## Films with (11-20) faces: net spin moment per atom and work function

All the values in the table below come from calculations, not measurements: LDA in SIESTA 5.4.2 was used to work out the net spin moment per atom and work function of 11 films with (11-20) faces. Before these calculations, the crystal structures were relaxed with a different method, PBEsol.

```
crystal        crystal structure   film  net moment per atom (μB)  work function (eV)
Al3Co(11-20)                R-3m  7.0 Å                       0.2                 4.1
CoAg(11-20)              WC type  8.0 Å                       0.8                 4.3
FeCoNi(11-20)               P3m1  6.1 Å                       1.7                 4.3
CoRu(11-20)                 R-3m  7.7 Å                       0.6                 4.5
CoNi(11-20)                 R-3m  6.1 Å                       1.2                 4.6
CoRh(11-20)              WC type  5.2 Å                       1.3                 4.6
FePd(11-20)                 R-3m  5.4 Å                       1.6                 4.6
NaCrS2(11-20)              P-3m1  3.5 Å                       0.8                 4.7
CoPtO2(11-20)               R-3m  4.2 Å                       0.3                 4.9
NiPt(11-20)                 R-3m  5.4 Å                       0.6                 5.1
CoPt(11-20)                 R-3m  5.3 Å                       1.1                 5.1
```

If you compare the work function with the net spin moment per atom, you will not find any clear pattern here. Among the crystals in the table, 3 contain platinum. Their mean work function is 5.0 eV, whereas the mean for the others is 4.5 eV.